Titanium vacancies: density of states near the Fermi level and maximum shift of a host atom

We calculated the density of states near the Fermi level and maximum shift of a host atom of 9 titanium vacancies with PBE+D3(BJ), using GPAW, and collect the values below.

| crystal | crystal structure | defect | DOS within 0.4 eV of the Fermi level (states/eV per atom) | max. shift of a host atom (Å) |
|---|---|---|---|---|
| ZrTiSe2S2 | P-3m1 | Ti vacancy, cell of 23 atoms | 0.452 | 0.104 |
| TiPtSe4 | P-3m1 | Ti vacancy, cell of 23 atoms | 0.387 | 0.079 |
| TiVS4 | P-3m1 | Ti vacancy, −2.4% biaxial strain in the (0001) plane, cell of 23 atoms | 0.624 | 0.055 |
| HfTiSe4 | P-3m1 | Ti vacancy, cell of 23 atoms | 0.403 | 0.086 |
| HfTiSe2S2 | P2/m | Ti vacancy, cell of 23 atoms | 0.445 | 0.101 |
| TiSnTeS3 | P3m1 | Ti vacancy, cell of 23 atoms | 0.186 | 0.341 |
| HfTi4Se10 | P-3m1 | Ti vacancy (site 2 of 2), cell of 44 atoms | 0.405 | 0.133 |
| TiS2 | CdI2 type | Ti vacancy, cell of 26 atoms | 0.275 | 0.577 |
| TiSnSe4 | P-3m1 | Ti vacancy, cell of 23 atoms | 0.317 | 0.656 |

The table shows a tendency for the maximum shift of a host atom to drop as the density of states near the Fermi level rises. The Ti vacancy in ZrTiSe2S2 and the Ti vacancy in TiPtSe4 go against this tendency. The Ti vacancy in ZrTiSe2S2 has the higher density of states near the Fermi level (0.452 states/eV per atom against 0.387 states/eV per atom), yet its maximum shift of a host atom, 0.104 Å, is larger than that of the Ti vacancy in TiPtSe4, 0.079 Å. The maximum shift of a host atom spans from 0.055 Å for the Ti vacancy in TiVS4 to 0.656 Å for the Ti vacancy in TiSnSe4.